# Table of surface energy, band gap and mean nearest-neighbour distance for films with (0001) faces

For each of 6 films with (0001) faces, the surface energy, band gap and mean nearest-neighbour distance were calculated with PBE+D3 using SIESTA and are given in the table below.

| crystal | crystal structure | film | surface energy (J/m²) | band gap (eV) | mean nearest-neighbour distance (Å) |
|---|---|---|---|---|---|
| La2O3(0001) | P-3m1 | 6.2 Å | 0.998 | 4.1 | 2.4363 |
| In2O3(0001) | R-3c | 4.8 Å | 1.368 | 1.2 | 2.0695 |
| Sn3N4(0001) | P6_3/m | 8.6 Å | 1.583 | 0.0 | 2.0595 |
| ZnSnO3(0001) | R-3 | 9.5 Å | 0.881 | 1.9 | 2.0086 |
| GeO2(0001) | P3_221 | 5.7 Å | 1.707 | 1.8 | 1.7339 |
| SiO2(0001) | P3_121 | 9.1 Å | 2.542 | 3.7 | 1.6122 |

- As a rule, the surface energy is lower for the crystals whose mean nearest-neighbour distance is larger.
- The tendency does not hold for In2O3(0001) and ZnSnO3(0001). Although In2O3(0001) has the larger mean nearest-neighbour distance, 2.0695 Å against 2.0086 Å, its surface energy of 1.368 J/m² is higher than the 0.881 J/m² of ZnSnO3(0001).
- The surface energy is highest for SiO2(0001), at 2.542 J/m², and lowest for ZnSnO3(0001), at 0.881 J/m².